## Calculated band gaps for crystals of space group R3m

The rows hold 9 crystals of space group R3m. Their band gaps are calculated values, obtained with LDA in SIESTA 5.4.2. The geometries come from an earlier relaxation with HSE06. Unlike the other values, mean atomic mass is taken directly from the formula.

```
crystal     band gap (eV)  mean atomic mass (u)
MgSc2O4              2.79                    25
ZnAl4As4Se           1.47                    55
MgAl4As4Se           1.40                    51
Zn2Cd2SeS3           1.10                    66
CaAl4As4Se           1.06                    53
Al4HgAs4Se           1.03                    69
ZnHgS2               0.40                    83
SnPb4TeSe4           0.28                   139
ZnInAsTe             0.15                    96
```

The band gap ranges from 0.15 eV for ZnInAsTe to 2.79 eV for MgSc2O4. Mean atomic mass and band gap run in opposite directions, as a rule. A higher mean atomic mass mostly comes with a smaller band gap. ZnAl4As4Se and MgAl4As4Se go against this. ZnAl4As4Se has the higher mean atomic mass (55 u against 51 u) but the larger band gap (1.47 eV against 1.40 eV).